Results for films with (110) faces: band gap and electron affinity

This table holds the calculated band gap and electron affinity of 9 films with (110) faces. The calculations were done in GPAW at the PBE level.

```json
[
  {"crystal": "SrCO3(110)", "crystal structure": "Pnma", "film": "8.4 Å", "band gap (eV)": 3.1, "electron affinity (eV)": 2.2},
  {"crystal": "HfSnO4(110)", "crystal structure": "I4_1md", "film": "9.7 Å", "band gap (eV)": 2.3, "electron affinity (eV)": 5.5},
  {"crystal": "BeSe(110)", "crystal structure": "zinc blende", "film": "9.2 Å", "band gap (eV)": 2.2, "electron affinity (eV)": 3.8},
  {"crystal": "TiSnS4(110)", "crystal structure": "Imma", "film": "5.1 Å", "band gap (eV)": 0.9, "electron affinity (eV)": 5.2},
  {"crystal": "ZrGeTe4(110)", "crystal structure": "Cmc2_1", "film": "11.5 Å", "band gap (eV)": 0.5, "electron affinity (eV)": 4.3},
  {"crystal": "InAs(110)", "crystal structure": "zinc blende", "film": "15.3 Å", "band gap (eV)": 0.4, "electron affinity (eV)": 4.4},
  {"crystal": "Ge6As2N4O3(110)", "crystal structure": "–", "film": "9 Å, As at the surface", "band gap (eV)": 0.4, "electron affinity (eV)": 4.9},
  {"crystal": "TlAs(110)", "crystal structure": "zinc blende", "film": "9.0 Å", "band gap (eV)": 0.3, "electron affinity (eV)": 4.4},
  {"crystal": "InBi(110)", "crystal structure": "zinc blende", "film": "9.7 Å", "band gap (eV)": 0.2, "electron affinity (eV)": 4.0}
]
```

The electron affinity is largest for HfSnO4(110) (5.5 eV) and smallest for SrCO3(110) (2.2 eV). For these crystals, the electron affinity and the band gap appear to be unrelated.